Calculated band gaps for crystals of space group Cm that contain selenium

We ran PBE+D3 calculations in VASP 6.6.1 on 10 crystals of space group Cm that contain selenium, and the table shows the resulting band gaps. These calculations start from structures that had already been relaxed with PBE+D3(BJ). The mean atomic mass is not a result of the calculations but follows directly from the chemical formula.

```
crystal       mean atomic mass (u)  band gap (eV)
In3TeSeS                      97.2            0.4
BiSbSe3                      113.5            0.2
Bi4AsTe3SeBr                 145.3            0.2
As4Se3S3                      63.3            0.8
In3Se2S                       89.1            0.5
Sn4Se3S5                      72.7            0.9
In6Se5S                       93.0            0.4
Sn2SeS3                       68.8            1.0
Ga6Se5S                       70.4            0.9
Ga8Se7S                       71.4            0.8
```

On the whole, the band gap runs against the mean atomic mass: where the mean atomic mass is higher, the band gap tends to be smaller. Sn4Se3S5 and As4Se3S3 break the pattern: Sn4Se3S5 has the higher mean atomic mass of the two (72.7 u versus 63.3 u), and still its band gap (0.9 eV) is larger than that of As4Se3S3 (0.8 eV).